**Calculated minimum direct gap, mean nearest-neighbour distance and electron affinity of films with (111) faces**

Listed below are minimum direct gap, mean nearest-neighbour distance and electron affinity for 7 films with (111) faces. None of the values is measured, since all come from PBE calculations in CP2K 2026.2.

```
crystal        crystal structure                    film  minimum direct gap (eV)  mean nearest-neighbour distance (Å)  electron affinity (eV)
CaF2(111)               fluorite                   9.4 Å                      6.9                                2.388                   1.308
CaClF(111)                     –   8 Å, F at the surface                      4.9                                2.802                   1.580
CaCl2(111)                     –  8 Å, Cl at the surface                      5.3                                2.904                   2.374
CaBrCl(111)                    –  8 Å, Br at the surface                      5.0                                2.941                   2.825
Cs2TeCl6(111)              Fm-3m                   6.2 Å                      3.0                                2.831                   3.523
CeO2(111)               fluorite                   9.3 Å                      1.8                                2.354                   4.510
K2PtBr6(111)               Fm-3m                   6.1 Å                      1.6                                2.711                   4.695
```

K2PtBr6(111) shows the largest electron affinity in the table, with 4.695 eV. CaF2(111) lies at the other end, with 1.308 eV. Where the electron affinity is larger, the minimum direct gap is usually smaller. One exception concerns CaCl2(111) and CaClF(111). Of the two, CaCl2(111) has the larger electron affinity, at 2.374 eV compared with 1.580 eV. Its minimum direct gap of 5.3 eV is nevertheless larger than the 4.9 eV found for CaClF(111). The 4 crystals that contain calcium have a mean electron affinity of 2.022 eV. The remaining crystals average 4.243 eV.